The values in the table below are the mean nearest-neighbour distance and surface energy of 8 films that contain platinum, calculated with CHGNet 0.3.0 using the chgnet package.

```
crystal,crystal structure,film,mean nearest-neighbour distance (Å),surface energy (J/m²)
Cs2PtI6(111),Fm-3m,13.0 Å,3.020,0.02
ScPt3(111),Cu3Au type,4.6 Å,2.739,0.99
TaPt3(100),Pmmn,6.8 Å,2.719,0.84
TiPt8(001),I4/mmm,7.9 Å,2.707,1.27
MnPtSb(110),half-Heusler,11.0 Å,2.668,0.51
NiPt(101),P4/mmm,4.3 Å,2.565,1.33
PtGe2(100),Pnnm,11.7 Å,2.485,0.81
NiPtGe2(010),Pmn2_1,5.6 Å,2.401,0.97
```

Of all the crystals in the table, Cs2PtI6(111) has the largest mean nearest-neighbour distance, at 3.020 Å, while NiPtGe2(010) has the smallest, at 2.401 Å. Sorting the table by surface energy does not bring the mean nearest-neighbour distance into any recognisable order.